Crystals that contain gold: volume per atom, formation energy and density of states near the Fermi level

The table lists the volume per atom, formation energy and density of states near the Fermi level of 10 crystals that contain gold. All values were calculated with r2SCAN in the unnamed code.

```
crystal             volume per atom (Å³)  formation energy (eV/atom)  DOS within 0.2 eV of the Fermi level (states/eV per atom)
Cs2AuPBr6 (P4/mmm)                  31.9                     −1.0812                                                       0.13
LaCuAuGe2 (I-4m2)                   19.5                     −0.6190                                                       0.26
AlInAuAs3 (Cm)                      25.1                     −0.1615                                                       0.44
AlAu5 (P-62m)                       17.0                     −0.1370                                                       0.28
CuAuPd2Sn (P3m1)                    17.9                     −0.1288                                                       0.42
Au7Pt (Fm-3m)                       17.2                      0.0021                                                       0.27
CuAu7 (Fm-3m)                       16.9                      0.0036                                                       0.29
AgAu2Sn (P-6m2)                     21.7                      0.0043                                                       0.45
Cu2AuSn (Amm2)                      16.0                      0.0390                                                       0.25
CoAu3 (Cu3Au type)                  16.4                      0.1143                                                       0.33
```

The range of formation energy runs from −1.0812 eV/atom for Cs2AuPBr6 up to 0.1143 eV/atom for CoAu3. Ordering the crystals by rising formation energy puts them roughly in order of falling volume per atom. AgAu2Sn and AlAu5 go against this. AgAu2Sn has the higher formation energy (0.0043 eV/atom against −0.1370 eV/atom), yet its volume per atom is larger (21.7 Å³ against 17.0 Å³).